# On the Young's modulus, minimum optical phonon frequency and mean nearest-neighbour distance of crystals that contain nitrogen

This table holds calculated Young's modulus, minimum optical phonon frequency and mean nearest-neighbour distance for 17 crystals that contain nitrogen, obtained with PET-MAD-S 1.6 in UPET 0.3.1.

| crystal | Young's modulus (GPa) | min. optical phonon at Γ (cm⁻¹) | mean nearest-neighbour distance (Å) |
|---|---|---|---|
| HfNb2WN4 (Pmm2) | 427.36 | 119.3 | 2.1835 |
| Sc5InN6 (Cmmm) | 353.77 | 156.6 | 2.2323 |
| Ta6CN5 (P2/m) | 244.12 | -242.7 | 2.1599 |
| Zr2HfN3 (P-3m1) | 326.14 | 74.2 | 2.2663 |
| ZrTi4N5 (I4/mmm) | 364.92 | 118.6 | 2.0982 |
| Nb4CN3 (P-3m1) | 454.15 | 120.8 | 2.1982 |
| Zr4Nb3N7 (C2/m) | 290.36 | 91.9 | 2.2172 |
| Hf2Ti3Mo3N8 (Pm) | 308.87 | 82.6 | 2.1064 |
| ScIn5N6 (P3m1) | 141.06 | 48.8 | 2.1450 |
| Zr4Ta3N7 (C2/m) | 284.89 | -71.0 | 2.2232 |
| TiTaNbN3 (Pmm2) | 531.68 | 137.2 | 2.1915 |
| LiScI2N2 (P2_1/c) | 37.50 | -114.3 | 2.1601 |
| HfTa2Nb4N7 (Cm) | 323.59 | 88.3 | 2.1747 |
| ZrHf3N4 (R-3m) | 327.38 | 89.5 | 2.2580 |
| Li4BrN (R-3m) | 70.07 | 116.8 | 2.1059 |
| TaWMo2N4 (P3m1) | 170.75 | 46.9 | 1.9601 |
| HfZnN2 (R-3m) | 235.79 | 74.6 | 2.2078 |

For Young's modulus, the extremes were TiTaNbN3 at 531.68 GPa and LiScI2N2 at 37.50 GPa. A higher Young's modulus tended to go with a higher minimum optical phonon frequency. Zr2HfN3 and Li4BrN went against this. Zr2HfN3 had the higher Young's modulus, 326.14 GPa against 70.07 GPa, but its minimum optical phonon frequency, 74.2 cm⁻¹, was lower than the 116.8 cm⁻¹ of Li4BrN. Another pair that did not follow the tendency was Ta6CN5 and ScIn5N6. Ta6CN5 had the higher Young's modulus (244.12 GPa versus 141.06 GPa), but its minimum optical phonon frequency was lower, at -242.7 cm⁻¹ against 48.8 cm⁻¹. Any negative value in the table of phonon frequencies represented an imaginary frequency and showed that the structure was unstable in this form. These calculations did not show whether all of these crystals can be made, and some exist only on paper.